# Table of volume per atom and density for crystals that contain oxygen

For 16 crystals that contain oxygen, the table gives volume per atom and density as calculated with PET-MAD-S 1.6 in UPET 0.3.1. Mean atomic masses are taken from the formulas, not from the calculations.

| crystal | structure | volume per atom (Å³) | mean atomic mass (u) | density (g/cm³) |
|---|---|---|---|---|
| VInS2O2 | Cmmm | 15.19 | 43.6 | 4.772 |
| WSO | Cmmm | 14.39 | 77.3 | 8.922 |
| ZnSnO3 | R3c | 11.26 | 46.4 | 6.844 |
| ZrTi2Pb3O9 | Cm | 13.39 | 63.5 | 7.876 |
| AuSn2AsO6 | Pmm2 | 13.65 | 60.5 | 7.363 |
| Sc2O3 | R-3c | 11.66 | 27.6 | 3.928 |
| Si3GeO8 | P2/m | 8.17 | 23.7 | 4.827 |
| AlNO4 | P3_121 | 9.87 | 17.5 | 2.943 |
| HfMoPbO6 | F-43m | 13.99 | 64.2 | 7.618 |
| TaNbAg2O6 | R3 | 12.10 | 58.6 | 8.038 |
| Ca2ZnWO6 | I4/m | 11.68 | 42.5 | 6.048 |
| Sr2MoO4 | I4/mmm | 14.00 | 47.9 | 5.678 |
| Ti3SnO8 | P3m1 | 25.28 | 32.5 | 2.136 |
| LiV2HO6 | R3 | 9.45 | 20.6 | 3.617 |
| Ca2MgWO6 | Fm-3m | 11.78 | 38.4 | 5.416 |
| ZrHfO4 | P2_1 | 11.69 | 55.6 | 7.900 |

In most cases, the crystals with the higher mean atomic mass also have the higher density. Exceptions exist. For HfMoPbO6, the mean atomic mass is 64.2 u and the density 7.618 g/cm³, for TaNbAg2O6 they are 58.6 u and 8.038 g/cm³, so the mean atomic mass of HfMoPbO6 is higher while its density is lower.

Although its atoms are heavier, HfMoPbO6 is less dense than TaNbAg2O6, because they take up more room: 13.99 Å³ per atom against 12.10 Å³. Density is mean atomic mass over volume per atom, so the larger volume outweighs the extra mass. The highest density in the table belongs to WSO, 8.922 g/cm³, the lowest to Ti3SnO8, 2.136 g/cm³. Calculations of this kind do not show whether all these crystals can be made. Some exist only on paper.